Calculations with PBEsol in VASP 6.6.1 give the distance to the site's neighbours, gap between filled and empty levels, substitution energy and maximum atomic spin moment of 8 nitrogen-doped crystals, collected in the table below.

| crystal | crystal structure | defect | mean distance to neighbours (Å) | gap between filled and empty levels (eV) | substitution energy (eV) | max. spin moment of an atom (μB) |
|---|---|---|---|---|---|---|
| SnO2 | P4_2/mnm | N-doped, cell of 24 atoms | 2.11 | 0.8 | 4.55 | 0.577 |
| Pt3Se5S | – | N-doped, sheet, cell of 36 atoms | 2.09 | 0.8 | 3.14 | 0.490 |
| LiAlO2 | R-3m | N-doped, −0.75% biaxial strain in the (0001) plane, cell of 28 atoms | 2.02 | 0.4 | 5.95 | 0.466 |
| MgZnO2 | Pm | N-doped, cell of 32 atoms | 2.02 | 0.3 | 5.60 | 0.447 |
| AlGaO3 | R32 | N-doped, cell of 40 atoms | 1.98 | 0.7 | 5.12 | 0.494 |
| TiSiC2 | P3m1 | N-doped, cell of 36 atoms | 1.95 | 0.0 | -2.74 | 0.112 |
| Na2Zn2O3 | P4_32_12 | N-doped, cell of 28 atoms | 1.89 | 0.4 | 4.56 | 0.494 |
| Si2SnO6 | C2 | N-doped, cell of 36 atoms | 1.77 | 0.5 | 5.08 | 0.488 |

In maximum atomic spin moment, N-doped Pt3Se5S and N-doped Na2Zn2O3 hardly differ (0.490 μB and 0.494 μB), yet the gap between filled and empty levels of N-doped Pt3Se5S is 0.8 eV while that of N-doped Na2Zn2O3 is 0.4 eV. As a rule, maximum atomic spin moment and gap between filled and empty levels rise together in this table. Not every pair fits. With a maximum atomic spin moment of 0.494 μB, N-doped AlGaO3 is ahead of N-doped Pt3Se5S at 0.490 μB, but its gap between filled and empty levels of 0.7 eV is smaller than the 0.8 eV of N-doped Pt3Se5S.

The defects are taken as neutral, with energies for atoms exchanged with the pure elements.